## Computed values of mean nearest-neighbour distance, density, lattice parameter c and formation energy for crystals of space group Cmmm that contain nickel

Calculated values of mean nearest-neighbour distance, density, lattice parameter c and formation energy are given below for 8 crystals of space group Cmmm that contain nickel. All were obtained with LDA using SIESTA 5.4.2.

```
crystal,mean nearest-neighbour distance (Å),density (g/cm³),c (Å),formation energy (eV/atom)
ZrInCdNi2,2.55,8.974,3.49,-0.222
CoNiPt2,2.58,16.881,2.66,-0.048
Al4NiCuIr2,2.51,10.168,2.93,-0.705
Al4NiIr2Ru,2.52,10.713,2.96,-0.851
Al4NiAgIr2,2.55,10.289,2.89,-0.646
Al4CoNiIr2,2.48,10.392,2.91,-0.816
FeNiPt2,2.60,16.459,2.67,-0.148
ZrAlInNi2,2.55,7.603,3.22,-0.378
```

Among the crystals listed, ZrInCdNi2 has the largest lattice parameter c, at 3.49 Å, and CoNiPt2 the smallest, at 2.66 Å. Where the density is higher, the lattice parameter c is, as a rule, smaller. An exception is formed by Al4NiIr2Ru and Al4NiAgIr2: the density of Al4NiIr2Ru (10.713 g/cm³) is higher than that of Al4NiAgIr2 (10.289 g/cm³), yet its lattice parameter c (2.96 Å) is larger than that of Al4NiAgIr2 (2.89 Å).